The following values of band gap and ionisation energy were obtained from PBE calculations in VASP 6.6.1 for 10 films with (010) faces that contain oxygen. Prior to the calculations, each crystal structure had been relaxed with PBEsol.

\begin{tabular}{lrrrr}
\hline
crystal & crystal structure & film & band gap (eV) & ionisation energy (eV) \\
\hline
SiO2(010) & Pna2\_1 & 7.1 Å & 3.6 & 8.0 \\
ZrHfO4(010) & Pc & 15.1 Å & 3.5 & 7.1 \\
MgZnO2(010) & Cm & 8.2 Å & 2.1 & 5.6 \\
PbSO3(010) & P2\_1/m & 10.6 Å & 3.1 & 6.1 \\
AlInO3(010) & Cc & 12.1 Å & 2.2 & 6.5 \\
TaNbO5(010) & Cm & 5.8 Å & 2.4 & 6.1 \\
Al2SiGeO7(010) & Cm & 3.9 Å & 1.2 & 5.7 \\
AlInCu2O4(010) & C2/m & 7.6 Å & 0.3 & 4.5 \\
Si2N2O(010) & Cmc2\_1 & 8.3 Å & 3.0 & 6.5 \\
AuBiO3(010) & Ama2 & 19.8 Å & 0.7 & 5.4 \\
\hline
\end{tabular}

The ionisation energy ranges from 4.5 eV for AlInCu2O4(010) to 8.0 eV for SiO2(010). Crystals with a larger band gap tend to have a higher ionisation energy as well. One exception concerns PbSO3(010) and AlInO3(010). The band gap is larger for PbSO3(010) (3.1 eV) than for AlInO3(010) (2.2 eV), while the ionisation energy of PbSO3(010), at 6.1 eV, is lower than that of AlInO3(010), at 6.5 eV. For the 3 crystals that contain silicon, the ionisation energy averages 6.7 eV. The other crystals average 5.9 eV.